For 16 crystals that contain germanium, the densities of states near the Fermi level come from calculations with PBE in FLEUR MaX-R8.1. The table collects them. All structures come from an earlier relaxation with PBEsol. Unlike the other columns, the mean atomic mass was not calculated. It is taken from the formula.

\begin{tabular}{lrrr}
\hline
crystal & structure & DOS within 0.2 eV of the Fermi level (states/eV per atom) & mean atomic mass (u) \\
\hline
Ge3C & P-4m2 & 0.102 & 57.5 \\
Pt6Si2Ge & P31m & 0.184 & 144.4 \\
NbW2Si5Ge & I4mm & 0.214 & 74.8 \\
Ni3Pd3Si2Ge & P-6 & 0.246 & 69.3 \\
GaCu6Ge & Pmm2 & 0.280 & 65.5 \\
Ni2SiGe & P2\_1/m & 0.290 & 54.5 \\
CoNi2PtSi2Ge2 & Pm & 0.295 & 71.6 \\
Ni3PtSi2Ge2 & Pm & 0.296 & 71.6 \\
MnCo2Ge & Heusler & 0.310 & 61.4 \\
Ni2SiGe & P2\_1 & 0.369 & 54.5 \\
TaGe2 & Fddd & 0.396 & 108.7 \\
Ni3SiGe & Cmcm & 0.405 & 55.4 \\
LaCd2Ge2 & P-3m1 & 0.477 & 101.8 \\
LaRh2Ge2 & I4/mmm & 0.529 & 98.0 \\
Ni4SiGe & P-6m2 & 0.580 & 55.9 \\
Fe3Ge & Cu3Au type & 0.706 & 60.0 \\
\hline
\end{tabular}

No clear link between the mean atomic mass and the density of states near the Fermi level appears in these results.